We calculated the Fermi velocity, mean nearest-neighbour distance and formation energy of 6 crystals of the CsCl type that contain bismuth with PBE, using VASP 6.6.1. The values are collected below. The column for mean atomic mass is taken from the formula of each crystal rather than calculated.

<table>
<tr><th>crystal</th><th>mean Fermi velocity (×10⁵ m/s)</th><th>mean nearest-neighbour distance (Å)</th><th>formation energy (eV/atom)</th><th>mean atomic mass (u)</th></tr>
<tr><td>DyBi</td><td>0.976</td><td>3.412</td><td>-0.65</td><td>185.74</td></tr>
<tr><td>LaBi</td><td>3.235</td><td>3.508</td><td>-0.83</td><td>173.94</td></tr>
<tr><td>PdBi</td><td>9.932</td><td>3.042</td><td>-0.23</td><td>157.70</td></tr>
<tr><td>InBi</td><td>10.953</td><td>3.380</td><td>0.06</td><td>161.90</td></tr>
<tr><td>PbBi</td><td>11.019</td><td>3.463</td><td>0.05</td><td>208.09</td></tr>
<tr><td>SnBi</td><td>12.608</td><td>3.381</td><td>0.10</td><td>163.84</td></tr>
</table>

The formation energy mostly follows the Fermi velocity. A crystal whose Fermi velocity is higher usually also has a higher formation energy. LaBi and DyBi break the pattern. LaBi has the higher Fermi velocity, 3.235 ×10⁵ m/s to 0.976 ×10⁵ m/s, but its formation energy is lower, -0.83 eV/atom to -0.65 eV/atom. Of all entries, SnBi reaches the highest Fermi velocity with 12.608 ×10⁵ m/s, while DyBi stays at 0.976 ×10⁵ m/s, the lowest value listed.